# Mean nearest-neighbour distance and surface energy for films with (110) faces

The data set covers 7 films with (110) faces. Their mean nearest-neighbour distance and surface energy are computed values, from PBEsol+D3(BJ) calculations run in SIESTA.

| crystal | crystal structure | film | mean nearest-neighbour distance (Å) | surface energy (J/m²) |
|---|---|---|---|---|
| CaSO4(110) | F-43m | 6.0 Å | 1.6204 | 0.2 |
| HgS(110) | zinc blende | 12.5 Å | 2.4918 | 0.5 |
| ZnSe(110) | zinc blende | 8.0 Å | 2.4181 | 0.7 |
| SbO2(110) | C2/c | 7.9 Å | 2.0025 | 1.6 |
| MgZnO2(110) | P4/mmm | 17.0 Å | 2.1040 | 1.6 |
| ZnO(110) | rock salt | 15.1 Å | 2.0788 | 2.5 |
| MgO(110) | rock salt | 9.0 Å | 2.0410 | 3.0 |

At 2.4918 Å, the mean nearest-neighbour distance of HgS(110) is the largest in the table, whereas that of CaSO4(110), at 1.6204 Å, is the smallest. There is no discernible trend connecting mean nearest-neighbour distance with surface energy in this set.